Using UPET 0.3.1 with PET-MAD-S 1.6+D3(BJ), we computed the mean nearest-neighbour distance, lattice parameter c and formation energy for a set of 16 crystals of space group I-42m that contain sulfur, listed in the table that follows. The mean atomic mass listed for each crystal is fixed by its formula and is not an outcome of the calculations.

\begin{tabular}{lrrrr}
\hline
crystal & mean nearest-neighbour distance (Å) & mean atomic mass (u) & c (Å) & formation energy (eV/atom) \\
\hline
Zn2GeS4 & 2.2498 & 47.4 & 9.8829 & -0.8138 \\
Li3PS4 & 2.1847 & 22.5 & 10.0843 & -1.1599 \\
Be2GaCuS4 & 2.1593 & 34.9 & 10.1399 & -1.0211 \\
Cu2HgSiS4 & 2.2291 & 60.5 & 10.2002 & -0.5566 \\
Zn2GaCuS4 & 2.2918 & 49.0 & 10.5661 & -0.9132 \\
Na3PS4 & 2.3068 & 28.5 & 10.7053 & -1.0626 \\
Ag3PS4 & 2.2391 & 60.4 & 10.7353 & -0.3044 \\
GaInCu2S4 & 2.3106 & 55.0 & 10.7359 & -0.7334 \\
AlCd2AgS4 & 2.3583 & 61.0 & 10.8698 & -0.9159 \\
GaCd2AgS4 & 2.3736 & 66.3 & 10.8919 & -0.7774 \\
GaCd2AuS4 & 2.3715 & 77.5 & 10.9798 & -0.6789 \\
GaCd2CuS4 & 2.3531 & 60.8 & 11.2288 & -0.7937 \\
Li2GaInS4 & 2.3323 & 40.8 & 11.3303 & -1.2376 \\
GaInAu2S4 & 2.3686 & 88.3 & 11.8409 & -0.4496 \\
K3PS4 & 2.4425 & 34.6 & 11.8948 & -1.1248 \\
GaInAg2S4 & 2.3711 & 66.1 & 12.1382 & -0.6434 \\
\hline
\end{tabular}

Sorting the table by mean nearest-neighbour distance shows that the lattice parameter c mostly increases along with it, in the sense that a larger mean nearest-neighbour distance tends to go with a larger lattice parameter c. Not every crystal fits, though. GaCd2AgS4 has a mean nearest-neighbour distance of 2.3736 Å against 2.3323 Å for Li2GaInS4, but its lattice parameter c, at 10.8919 Å, is smaller than the 11.3303 Å of Li2GaInS4. The same happens with Zn2GeS4 and Be2GaCuS4. Although Zn2GeS4 has the larger mean nearest-neighbour distance of the two (2.2498 Å versus 2.1593 Å), its lattice parameter c is smaller, with 9.8829 Å for Zn2GeS4 against 10.1399 Å for Be2GaCuS4. The largest lattice parameter c belongs to GaInAg2S4 and the smallest lattice parameter c to Zn2GeS4, with 12.1382 Å and 9.8829 Å respectively. The mean lattice parameter c is 11.5113 Å among the 4 crystals that contain indium and 10.6816 Å among the rest. A clean group trend shows up in Li3PS4 10.0843 Å, Na3PS4 10.7053 Å, K3PS4 11.8948 Å. As one element moves down its group, the lattice parameter c goes up each time.